### Calculated mean nearest-neighbour distance and surface energy of films with (010) faces that contain molybdenum

For 12 films with (010) faces that contain molybdenum, the mean nearest-neighbour distance and surface energy were calculated with PET-OMat-S using UPET 0.3.1. The results are collected in the following table.

| crystal | crystal structure | film | mean nearest-neighbour distance (Å) | surface energy (J/m²) |
|---|---|---|---|---|
| TaWMoP3(010) | Amm2 | 8.1 Å | 2.452 | 2.3 |
| W2MoSi4Ge2(010) | C2/m | 4.6 Å | 2.535 | 1.8 |
| FeMo(010) | Cmme | 6.3 Å | 2.517 | 2.5 |
| Nb2WMo3(010) | Cmm2 | 4.5 Å | 2.596 | 2.6 |
| TiMo(010) | Cmmm | 4.6 Å | 2.608 | 2.0 |
| CoMo2S4(010) | C2/m | 8.0 Å | 2.290 | 0.8 |
| AgMo4(010) | Fmmm | 6.6 Å | 2.616 | 2.2 |
| TaWMo2Si8(010) | Cmm2 | 7.9 Å | 2.537 | 2.1 |
| MoCS(010) | Cmc2_1 | 10.1 Å | 1.882 | -0.6 |
| MoAsP(010) | Cmc2_1 | 11.6 Å | 2.376 | 0.8 |
| NbWMo2(010) | Cmmm | 6.7 Å | 2.714 | 2.8 |
| HfMoSi(010) | Pnma | 6.9 Å | 2.572 | 2.6 |

A larger mean nearest-neighbour distance mostly goes together with a higher surface energy in this table. Not every pair follows the trend, however. TiMo(010) has a larger mean nearest-neighbour distance than FeMo(010), with 2.608 Å compared with 2.517 Å, but its surface energy of 2.0 J/m² is lower than the 2.5 J/m² of FeMo(010).